# Crystals of space group I4/mmm: density and mean nearest-neighbour distance

We run VASP with revTPSS on 13 crystals of space group I4/mmm and report their calculated density and mean nearest-neighbour distance in the table. We derive the mean atomic mass from the formula, not from the calculations.

\begin{tabular}{lrrr}
\hline
crystal & density (g/cm³) & mean atomic mass (u) & mean nearest-neighbour distance (Å) \\
\hline
ZrRu2N3 & 8.8 & 55.9 & 2.1035 \\
Sc2AlN3 & 4.1 & 26.5 & 2.1044 \\
Sr2SnO4 & 5.6 & 51.1 & 2.1567 \\
ZrNb2N3 & 7.8 & 53.2 & 2.2050 \\
Co3NiSi8 & 5.1 & 38.3 & 2.2966 \\
Ti3Pd2 & 7.6 & 71.3 & 2.6502 \\
NbSi2 & 5.7 & 49.7 & 2.6675 \\
NbW2 & 15.7 & 153.5 & 2.7383 \\
SnPb4S5 & 7.1 & 110.8 & 2.9303 \\
SnPb4Se5 & 7.8 & 134.2 & 3.0357 \\
SnPb4Te5 & 7.8 & 158.6 & 3.2107 \\
Ca2Bi & 4.9 & 96.4 & 3.2590 \\
Sr2Bi & 5.4 & 128.1 & 3.4400 \\
\hline
\end{tabular}

The mean nearest-neighbour distance ranges from 2.1035 Å for ZrRu2N3 to 3.4400 Å for Sr2Bi. Crystals with a larger mean nearest-neighbour distance mostly have a higher mean atomic mass as well. Co3NiSi8 and ZrRu2N3 run against this tendency: Co3NiSi8 has the larger mean nearest-neighbour distance of the two (2.2966 Å against 2.1035 Å), yet its mean atomic mass, 38.3 u, is lower than that of ZrRu2N3, 55.9 u. The comparison of Ca2Bi with NbW2 gives a further exception. With 3.2590 Å against 2.7383 Å, Ca2Bi has the larger mean nearest-neighbour distance, while its mean atomic mass of 96.4 u is lower than the 153.5 u of NbW2. Replacing the element by the next one down its group, as in SnPb4S5 2.9303 Å, SnPb4Se5 3.0357 Å, SnPb4Te5 3.2107 Å, increases the mean nearest-neighbour distance each time. Despite a similar mean nearest-neighbour distance, 3.2107 Å for SnPb4Te5 and 3.2590 Å for Ca2Bi, the two differ clearly in the mean atomic mass: 158.6 u against 96.4 u.